# Band gap, maximum atomic spin moment and surface energy for films that contain oxygen

For 7 films that contain oxygen, the table shows band gap, maximum atomic spin moment and surface energy. These are results of r2SCAN calculations run in the unnamed plane-wave code.

| crystal | crystal structure | film | band gap (eV) | max. spin moment of an atom (μB) | surface energy (J/m²) |
|---|---|---|---|---|---|
| VO2(110) | P4_2/mnm | 9.6 Å | 0.00 | 1.382 | 0.56 |
| CuWO4(010) | P2/c | 11.0 Å | 0.36 | 0.709 | 0.95 |
| CaVO3(100) | Pnma | 8.0 Å | 0.00 | 1.261 | 1.02 |
| NiWO4(010) | P2/c | 11.2 Å | 1.71 | 1.675 | 1.11 |
| NbNiO4(001) | P2/c | 9.9 Å | 0.58 | 0.856 | 1.19 |
| MgVO3(110) | Cmcm | 9.3 Å | 1.37 | 0.787 | 1.29 |
| TaCrO4(110) | I4_1md | 7.0 Å | 1.75 | 2.397 | 1.47 |

Of the crystals listed, TaCrO4(110) has the highest surface energy (1.47 J/m²). The lowest belongs to VO2(110) (0.56 J/m²). The surface energy and the band gap broadly rise together in this table. CaVO3(100) goes against this. Its surface energy is higher than that of CuWO4(010) (1.02 J/m² against 0.95 J/m²), yet its band gap is smaller (0.00 eV against 0.36 eV).